This table holds calculated band gaps for 8 crystals of three elements. The method was PBEsol, and the program was PySCF 2.15.1. Relaxation of the structures preceded these runs and used PBE. Mean atomic mass comes from the formula, not from the calculations.

```
crystal    structure  mean atomic mass (u)  band gap (eV)
TiC2O6          C222                    19          2.675
GdMn2Sb2       P-3m1                   102          0.000
In3Sb2As        P3m1                   110          0.000
GePbC2        P6_3mc                    76          0.466
Nb2Pd3Te8       Pbam                   117          0.189
In2CdTe4         I-4                   122          0.736
CuGe2N3       Cmc2_1                    42          0.000
Si2GeSn           Pm                    62          0.000
```

No clear trend links the mean atomic mass to the band gap here.